# Table of gap between filled and empty levels and maximum atomic spin moment for point defects in crystals that contain indium

We calculated the gap between filled and empty levels and maximum atomic spin moment of 8 point defects in crystals that contain indium. The method was r2SCANh, and the program was VASP. Before these calculations, all structures had been relaxed with r2SCAN.

```json
[
  {"crystal": "InAgS2", "crystal structure": "I-42d", "defect": "Pt-doped, cell of 32 atoms", "gap between filled and empty levels (eV)": 0.739, "max. spin moment of an atom (μB)": 0.57},
  {"crystal": "Al4In2P5N", "crystal structure": "Cm", "defect": "P-on-Al antisite (site 3 of 4), cell of 24 atoms", "gap between filled and empty levels (eV)": 0.000, "max. spin moment of an atom (μB)": 0.00},
  {"crystal": "In2Si2O7", "crystal structure": "C2/m", "defect": "Zn-doped, cell of 33 atoms", "gap between filled and empty levels (eV)": 0.000, "max. spin moment of an atom (μB)": 0.18},
  {"crystal": "AlInAs2", "crystal structure": "R3m", "defect": "In vacancy, cell of 27 atoms", "gap between filled and empty levels (eV)": 0.429, "max. spin moment of an atom (μB)": 0.31},
  {"crystal": "ScGa2InO6", "crystal structure": "R3", "defect": "Ga vacancy (site 2 of 2), cell of 39 atoms", "gap between filled and empty levels (eV)": 1.499, "max. spin moment of an atom (μB)": 0.57},
  {"crystal": "Al3GaInP5", "crystal structure": "R3m", "defect": "P vacancy (site 2 of 5), cell of 29 atoms", "gap between filled and empty levels (eV)": 0.000, "max. spin moment of an atom (μB)": 0.08},
  {"crystal": "ScAlInN3", "crystal structure": "P3m1", "defect": "N interstitial, cell of 49 atoms", "gap between filled and empty levels (eV)": 1.597, "max. spin moment of an atom (μB)": 0.41},
  {"crystal": "TaInO4", "crystal structure": "P2/c", "defect": "6.25% P", "gap between filled and empty levels (eV)": 1.765, "max. spin moment of an atom (μB)": 0.34}
]
```

The table shows a trend. When the maximum atomic spin moment is larger, the gap between filled and empty levels is mostly larger too. TaInO4 with 6.25% P and Pt-doped InAgS2 are a counterexample. With 0.57 μB against 0.34 μB, Pt-doped InAgS2 has the larger maximum atomic spin moment. But its gap between filled and empty levels is smaller: 0.739 eV, against 1.765 eV for TaInO4 with 6.25% P.